## Computed mean nearest-neighbour distance and density of crystals that contain phosphorus

For 8 crystals that contain phosphorus, the mean nearest-neighbour distance and density were calculated with r2SCAN, using VASP, and are given in the following table. Mean atomic masses are included for reference. They are fixed by the formula and are not calculated quantities.

```
crystal            structure  mean nearest-neighbour distance (Å)  mean atomic mass (u)  density (g/cm³)
Al4P3N                  Amm2                                2.144                    27             2.54
Al3In2P4N                R3m                                2.281                    45             3.67
In4AsPN2               I-42m                                2.319                    74             5.92
AlGa2P3                   Cm                                2.362                    43             3.53
Al3Ga6In2SbP12            C2                                2.380                    51             3.88
Ga3In5Sb5P3               Pm                                2.575                    93             5.29
AlGa3Bi3P               Pmm2                                2.623                   112             6.47
YPtP            half-Heusler                                2.719                   105             8.45
```

With respect to the density, the extremes are YPtP at 8.45 g/cm³ and Al4P3N at 2.54 g/cm³. Crystals with a higher density tend to have a higher mean atomic mass as well.

The tendency does not hold for In4AsPN2 and Ga3In5Sb5P3. With a density of 5.92 g/cm³, In4AsPN2 exceeds Ga3In5Sb5P3 (5.29 g/cm³), but the mean atomic mass of In4AsPN2, 74 u, is lower than that of Ga3In5Sb5P3, 93 u. The atoms of Ga3In5Sb5P3 take up more room than those of In4AsPN2, at 29.127 Å³ against 20.786 Å³ per atom. This is the reason why Ga3In5Sb5P3 is less dense despite its heavier atoms. Of the crystals listed, 5 contain aluminium. Their mean density is 4.02 g/cm³, while that of the others is 6.55 g/cm³.